### Films with (11-20) faces that contain phosphorus and their calculated band gap and mean nearest-neighbour distance

Using SIESTA with PBEsol, we computed the band gap and mean nearest-neighbour distance of 12 films with (11-20) faces that contain phosphorus, and the table reports the results.

```
crystal	crystal structure	film	band gap (eV)	mean nearest-neighbour distance (Å)
NbP(11-20)	WC type	9.9 Å	0.000	2.489
ZnCdPF(11-20)	P-6m2	6.1 Å	1.017	2.294
Ga2PN(11-20)	P3m1	5.3 Å	1.050	2.020
LuScPCl(11-20)	R3m	3.8 Å	0.000	2.522
RbBa2PCl2(11-20)	P-6m2	8.9 Å	1.209	3.054
GaInP2(11-20)	P3m1	4.0 Å	1.875	2.363
ZnSiAsP(11-20)	–	8 Å, As at the surface	0.279	2.321
TaP(11-20)	WC type	6.6 Å	0.000	2.461
Zn2PI(11-20)	P3m1	4.0 Å	3.170	2.359
TlSbPBr(11-20)	R3m	4.0 Å	1.023	2.742
TlAuP2(11-20)	R3m	8.1 Å	0.000	2.426
In2SbP(11-20)	R3m	6.7 Å	0.325	2.629
```

Although the mean nearest-neighbour distance of ZnSiAsP(11-20) (2.321 Å) is close to that of Zn2PI(11-20) (2.359 Å), their band gaps differ clearly, at 0.279 eV and 3.170 eV. Sorting the crystals by mean nearest-neighbour distance does not bring any clear order into their band gaps. A mean band gap of 1.489 eV is found for the 3 crystals that contain zinc, compared with 0.609 eV for the rest.